Calculated shear modulus and lattice parameter a of crystals of space group P3m1 that contain sulfur

The calculations covered 12 crystals of space group P3m1 that contain sulfur. They were done in UPET with PET-MAD-S 1.6. The table records the shear modulus and lattice parameter a for each.

| crystal | shear modulus (GPa) | a (Å) |
|---|---|---|
| Zn4TeS3 | 31 | 3.93 |
| Zn4TeSe2S | 29 | 4.03 |
| Zn2TeS | 28 | 4.06 |
| CuSbS2 | 24 | 3.88 |
| MgZn2Hg3S6 | 19 | 4.02 |
| MgCu7Se2S6 | 19 | 3.73 |
| ZnCdHgS3 | 18 | 4.04 |
| Cd6TeSeS4 | 15 | 4.25 |
| Cd4SeS3 | 15 | 4.20 |
| Cd2HgTeS2 | 15 | 4.32 |
| MgHg5Se3S3 | 14 | 4.26 |
| Cd3HgTe2S2 | 11 | 4.39 |

The lattice parameter a was largest for Cd3HgTe2S2 (4.39 Å) and smallest for MgCu7Se2S6 (3.73 Å). We saw a tendency in the table. Where the shear modulus was higher, the lattice parameter a was mostly smaller. The tendency failed for Zn4TeSe2S and MgCu7Se2S6. Zn4TeSe2S had a higher shear modulus (29 GPa against 19 GPa). But its lattice parameter a of 4.03 Å was larger than the 3.73 Å of MgCu7Se2S6. Among the crystals that contain cadmium, 5 in all, the lattice parameter a averaged 4.24 Å. The remaining crystals averaged 3.99 Å.